### Calculated change in volume per atom, distance to the site's neighbours and maximum gap near the Fermi level for point defects in crystals that contain aluminium

Recorded below are the change in volume per atom, distance to the site's neighbours and maximum gap near the Fermi level of 8 point defects in crystals that contain aluminium. Every value was calculated with r2SCAN using VASP.

| crystal | crystal structure | defect | change in volume (%) | mean distance to neighbours (Å) | max. gap near the Fermi level (eV) |
|---|---|---|---|---|---|
| KAlSiO4 | P6_3 | 4.17% N | 0.8 | 1.76 | 3.874 |
| ScAlO3 | R3c | 25% Zr | 1.2 | 2.18 | 5.011 |
| Al4CdO7 | C2/c | 12.5% Hg | 4.1 | 2.20 | 2.513 |
| Al4Bi2O9 | Pbam | Se-doped, cell of 30 atoms | 5.6 | 2.46 | 2.343 |
| Al3P2N | P3m1 | Ge-doped, cell of 24 atoms | 8.5 | 2.49 | 0.308 |
| Al2Ga3As5 | R3m | Ge-doped, cell of 30 atoms | 1.1 | 2.51 | 0.732 |
| Al5As3P2 | I-4m2 | Ge-doped, cell of 30 atoms | 0.4 | 2.51 | 1.607 |
| Al2GaInSb4 | Cm | Pb-doped, cell of 32 atoms | 1.2 | 2.94 | 0.307 |

The maximum gap near the Fermi level and the distance to the site's neighbours broadly run against each other: crystals whose maximum gap near the Fermi level is larger mostly have a smaller distance to the site's neighbours. A departure from this is found for Ge-doped Al5As3P2 and Ge-doped Al3P2N. Although the maximum gap near the Fermi level of Ge-doped Al5As3P2 is larger (1.607 eV versus 0.308 eV), its distance to the site's neighbours is larger (2.51 Å versus 2.49 Å).